## Maximum atomic spin moments of selected crystals that contain copper

The table below lists maximum atomic spin moments for 15 crystals that contain copper, calculated with LDA (VWN) in FLEUR. All calculations use structures relaxed previously with PBEsol. Mean atomic mass is fixed by composition and is listed for reference, not as a result.

| crystal | structure | mean atomic mass (u) | max. spin moment of an atom (μB) |
|---|---|---|---|
| Co2NiCuPt2 | Pmn2_1 | 105.04 | 1.80 |
| CeCu2Ge2 | I4/mmm | 82.49 | 0.46 |
| MgCuO2 | R-3m | 29.96 | 0.00 |
| CoCuPt | Imm2 | 105.85 | 1.75 |
| Ni3Cu4 | I4/mmm | 61.47 | 0.38 |
| TlCuF4 | R-3m | 57.32 | 0.00 |
| CoNiCu2 | Cm | 61.18 | 1.55 |
| Co5CuAg2 | P3m1 | 71.74 | 1.64 |
| Y2Fe2Ni6CuPt | P-6m2 | 75.02 | 2.49 |
| Y3FeCu | P6_3/m | 77.22 | 0.00 |
| Co2NiCuPt2 | Pmm2 | 105.04 | 1.81 |
| TiCu | CsCl type | 55.71 | 0.47 |
| CuF2 | P4_2/mnm | 33.85 | 0.00 |
| Co7Cu2Ag3 | P3m1 | 71.94 | 1.68 |
| CdCu2SnO4 | P-3m1 | 52.78 | 0.00 |

Mean maximum atomic spin moment: 1.96 μB for the 4 crystals that contain platinum, 0.56 μB for the remaining ones. Crystals with a larger maximum atomic spin moment tend to have a higher mean atomic mass as well, though not without exceptions.

CoNiCu2 goes against this: its maximum atomic spin moment is larger than that of Y3FeCu (1.55 μB against 0.00 μB), yet its mean atomic mass is lower (61.18 u against 77.22 u). Co5CuAg2 and CeCu2Ge2 are another exception: Co5CuAg2 has the larger maximum atomic spin moment (1.64 μB against 0.46 μB), yet its mean atomic mass is lower (71.74 u against 82.49 u).